Crystals that contain silicon: longitudinal speed of sound and bulk modulus

Calculation setup: GFN1-xTB, code tblite 0.8.0. The table gives longitudinal speed of sound and bulk modulus for 7 crystals that contain silicon. The average atomic mass column is taken from the chemical formula, not computed.

```
crystal           longitudinal speed of sound (km/s)  bulk modulus (GPa)  mean atomic mass (u)
SiC (R-3m)                                    11.280                 197                  20.0
Si3Ge3PbC (P3m1)                               5.124                  82                  65.2
ZrSi5C6 (P31m)                                 9.271                 186                  25.3
Si5GeSn2 (Cmm2)                                5.341                  71                  56.3
SiGe9Sn2 (Cm)                                  4.659                  69                  76.6
Si5SnN8 (Pm)                                   8.024                 147                  26.5
Si2Ge5Sn3 (R3m)                                4.400                  63                  77.5
```

The highest bulk modulus in the table belongs to SiC (197 GPa), the lowest to Si2Ge5Sn3 (63 GPa). Bulk modulus and mean atomic mass run against each other here: a higher bulk modulus mostly comes with a lower mean atomic mass. Compare Si3Ge3PbC with Si5GeSn2: bulk modulus 82 GPa against 71 GPa, so Si3Ge3PbC has the higher bulk modulus. Its mean atomic mass, 65.2 u, is still higher than the 56.3 u of Si5GeSn2. For the 4 entries that contain germanium, the average bulk modulus comes to 71 GPa, and for the remainder to 177 GPa.